For 20 point defects in crystals that contain niobium, the table gives the change in volume per atom and distance to the site's neighbours as calculated with PET-MAD-S 1.6. The calculations were run in UPET.

\begin{tabular}{lrrrr}
\hline
crystal & crystal structure & defect & change in volume (\%) & mean distance to neighbours (Å) \\
\hline
TiTa2Nb2N5 & C2/m & 20\% O & 1.16 & 2.328 \\
HfNb3Al2C2 & P3m1 & Sc-doped, cell of 32 atoms & 0.72 & 2.267 \\
Ti2Nb2CN3 & I4/mmm & Pb-doped, cell of 32 atoms & 2.77 & 2.290 \\
NbTe2 & C2/m & Se-doped, cell of 27 atoms & -1.15 & 2.588 \\
NbSi2C3 & R3 & P-doped, cell of 24 atoms & 2.09 & 2.369 \\
NbW2Mo & P2/m & 25\% Hf, +1\% biaxial strain in the (001) plane & 0.42 & 2.807 \\
Ta2NbC3 & Immm & W-doped, cell of 30 atoms & -0.57 & 2.210 \\
NbSiC2 & P3m1 & 6.25\% N & -0.66 & 2.026 \\
Nb3Ge & Pm-3n & 12.5\% Ga & 0.10 & 2.887 \\
Ta2NbVN4 & P3m1 & 25\% W & -0.34 & 2.166 \\
YNbBe2SiGe & P3m1 & 25\% Sb & 3.07 & 2.332 \\
Ta2NbGe6 & C222 & Al-doped, cell of 36 atoms & 0.01 & 2.780 \\
TaNbP2 & Cm & As-doped, cell of 24 atoms & 0.84 & 2.590 \\
Nb3Al & Pm-3n & Zr-doped, cell of 32 atoms & 0.80 & 3.062 \\
Ta2Nb2P3N & C2 & 16.7\% Si & 1.00 & 2.480 \\
NbRu3 & Cu3Au type & 4.17\% Co & -0.70 & 2.699 \\
NbSiAs & P4/nmm & Ge-doped, cell of 24 atoms & 0.59 & 2.607 \\
Ta2NbW5 & P2/m & 25\% Hf & 0.98 & 2.823 \\
ZrTi3Nb2N6 & P4/mmm & 8.33\% C & 0.43 & 2.150 \\
Ba2ZrNbO6 & P4/mmm & 8.33\% Cl & 5.49 & 2.493 \\
\hline
\end{tabular}

The largest distance to the site's neighbours in the table belongs to Zr-doped Nb3Al (3.062 Å), and the smallest to NbSiC2 with 6.25% N (2.026 Å). The values in the table do not show any clear tendency linking the change in volume per atom with the distance to the site's neighbours. The 5 crystals that contain carbon have a mean distance to the site's neighbours of 2.232 Å, against 2.586 Å for the rest.